Computed ionisation energy and electron affinity for films that contain phosphorus

For 7 films that contain phosphorus I computed the ionisation energy and electron affinity with PBE. The calculations were carried out in Quantum ESPRESSO 7.5, and the table summarizes the results. I took the crystal structures from earlier relaxations performed with PBEsol.

| crystal | crystal structure | film | ionisation energy (eV) | electron affinity (eV) |
|---|---|---|---|---|
| SrLi4P2(10-10) | R-3m | 6.1 Å | 2.96 | 2.86 |
| AlGaSbP(11-20) | – | 8 Å, Sb at the surface | 4.17 | 4.05 |
| Al3Sb2P(110) | – | 13 Å, P at the surface | 4.92 | 4.36 |
| In5As2P3(100) | I-4m2 | 8.4 Å | 5.04 | 3.97 |
| GaInP2(110) | I-42d | 8.0 Å | 5.29 | 3.98 |
| RuP2(010) | Pnnm | 11.7 Å | 5.42 | 4.95 |
| BP(110) | zinc blende | 11.2 Å | 5.54 | 5.31 |

I observe a general tendency for the ionisation energy to be higher in crystals whose electron affinity is larger, with some exceptions. This does not hold for AlGaSbP(11-20) and In5As2P3(100). Although AlGaSbP(11-20) has the larger electron affinity (4.05 eV against 3.97 eV), its ionisation energy (4.17 eV) is lower than that of In5As2P3(100) (5.04 eV). A similar electron affinity does not imply a similar ionisation energy here. The electron affinity of AlGaSbP(11-20) is 4.05 eV and that of GaInP2(110) is 3.98 eV, but their ionisation energies are 4.17 eV and 5.29 eV.